We calculated the elastic constant C33, density and elastic constant C11 of 18 crystals that contain mercury with PBEsol, using the unnamed code, and collected the results in the table.

```
crystal              C33 (GPa)  density (g/cm³)  C11 (GPa)
Mg2CdHgTe4 (P3m1)           63            5.343      56.78
MgCd2HgSe4 (I-42m)          63            5.723      61.21
Hg5Se2S3 (I-4m2)            66            7.816      83.30
Cd3Hg2SeS4 (I-4m2)          70            6.130      86.93
Hg5Te4Se (R3m)              71            7.929      66.29
Hg5Te2Se3 (R3m)             76            7.992      69.69
Hg5TeSeS3 (R3m)             85            7.814      72.57
HgSnPb2Te4 (P4/mmm)         90            8.247      75.77
Hg6SeS5 (P3m1)              91            7.698      79.70
Cd2HgS3 (P3m1)              95            5.794      90.10
Hg2SnS3 (P-3m1)             99            8.064     106.84
Zn3HgTe2Se2 (P3m1)         103            6.312      76.62
Cu2HgSiS4 (I-42m)          105            5.356     112.80
ZnHgSeS (R3m)              108            6.585      94.12
Zn2Hg2TeS3 (P3m1)          112            6.495      77.16
ZnHgS2 (P3m1)              126            6.195      91.91
Zn2CdHgS4 (P3m1)           128            5.394      93.41
Ca3HgO4 (P4/mmm)           207            5.832     201.46
```

Ca3HgO4 has the highest elastic constant C11, 201.46 GPa, and Mg2CdHgTe4 the lowest, 56.78 GPa. Compare the elastic constant C33 and elastic constant C11 columns: a higher elastic constant C33 tends to go with a higher elastic constant C11.

Not every pair follows this. For Hg5TeSeS3 and Hg5Se2S3 the elastic constant C33 is 85 GPa and 66 GPa, and the elastic constant C11 is 72.57 GPa and 83.30 GPa, so Hg5TeSeS3 has the higher elastic constant C33 but the lower elastic constant C11. Take the 7 crystals that contain tellurium. Their mean elastic constant C11 is 70.70 GPa, against 100.16 GPa for the others.